# Values of refractive index, transverse speed of sound, formation energy and Poisson's ratio for crystals of space group Pm-3m

For 8 crystals of space group Pm-3m, the table gives the refractive index, transverse speed of sound, formation energy and Poisson's ratio, all calculated in Quantum ESPRESSO at the LDA level.

```
crystal   long-wavelength refractive index  transverse speed of sound (km/s)  formation energy (eV/atom)  Poisson's ratio
Ba3PbSe4                             2.842                               2.0                       -1.66            0.283
Sr4TeS3                              2.326                               2.8                       -2.11            0.240
Li4HI3                               2.109                               2.2                       -1.10            0.217
Li4H3I                               2.077                               3.1                       -0.45            0.205
Li4I3Br                              2.069                               2.0                       -1.57            0.232
Li4IBr3                              1.969                               2.2                       -1.73            0.234
BaCd3F8                              1.686                               2.0                       -2.71            0.388
Ba3CdF8                              1.606                               2.2                       -3.60            0.354
```

Crystals with a higher Poisson's ratio tend to have a lower formation energy. Compare Ba3PbSe4 with Sr4TeS3. Although the Poisson's ratio of Ba3PbSe4 is higher (0.283 against 0.240), its formation energy is higher, at -1.66 eV/atom against -2.11 eV/atom.